Table of band gap and ionisation energy for films that contain selenium

Using GPAW and PBE+D3(BJ), the band gap and ionisation energy were calculated for 7 films that contain selenium, as listed in the table below. Each crystal structure had first been relaxed with r2SCAN, and these calculations build on that.

| crystal | crystal structure | film | band gap (eV) | ionisation energy (eV) |
|---|---|---|---|---|
| TlCuSe2(110) | I-42d | 8.3 Å | 0.2 | 4.9 |
| CdSe(10-10) | wurtzite | 3.8 Å | 1.9 | 5.5 |
| MgCdSe2(11-20) | R3m | 6.5 Å | 2.1 | 5.8 |
| Na4SeS(101) | P4/mmm | 15.3 Å | 2.3 | 4.0 |
| Zn2CdSeS2(11-20) | P3m1 | 3.9 Å | 2.4 | 6.0 |
| MgSe(11-20) | wurtzite | 4.2 Å | 3.2 | 6.4 |
| BeSe(110) | zinc blende | 14.6 Å | 4.2 | 5.9 |

- The largest band gap belongs to BeSe(110), and the smallest to TlCuSe2(110).
- In general, where the ionisation energy is higher, the band gap is larger too, with some exceptions.
- It does not hold for CdSe(10-10) and Na4SeS(101). Here the crystal with the higher ionisation energy, CdSe(10-10) (5.5 eV against 4.0 eV), is also the one whose band gap is smaller (1.9 eV against 2.3 eV).